Table of net spin moment per atom and band gap on the k-point mesh for crystals of space group P-1 that contain fluorine

For 11 crystals of space group P-1 that contain fluorine, we worked out the net spin moment per atom and band gap on the k-point mesh. The method was r2SCAN, and the program was VASP. The table shows the values. The crystal structures were relaxed with PBE+U before these calculations. A gap below 0.1 eV counts as zero.

| crystal | net moment per atom (μB) | gap on the k-point mesh (eV) |
|---|---|---|
| Mn2NiO2F5 | 0.900 | 0.99 |
| Cs3MnF6 | 0.400 | 0.97 |
| K3MnF6 | 0.400 | 1.03 |
| Li4FeCu3F12 | 0.350 | 0.00 |
| Rb2MnCu3F10 | 0.250 | 0.33 |
| Rb2VInF6 | 0.200 | 1.10 |
| Cs2RbVF6 | 0.200 | 1.13 |
| Zr2CoAgF11 | 0.200 | 1.94 |
| Ba2Mn7F18 | 0.185 | 3.16 |
| Ca2Mn7F18 | 0.185 | 3.14 |
| Sr2Mn7F18 | 0.185 | 3.11 |

Ba2Mn7F18 has the largest band gap on the k-point mesh in the table, at 3.16 eV. Li4FeCu3F12 has the smallest band gap on the k-point mesh, at 0.00 eV. Crystals with a larger band gap on the k-point mesh mostly have a smaller net spin moment per atom. This is a trend, not a strict rule. Mn2NiO2F5 does not fit the trend when compared with Li4FeCu3F12. It has the larger band gap on the k-point mesh of the two (0.99 eV and 0.00 eV). However, its net spin moment per atom is larger (0.900 μB and 0.350 μB).

We cannot tell from these calculations whether every crystal here can be made. Some are only on paper.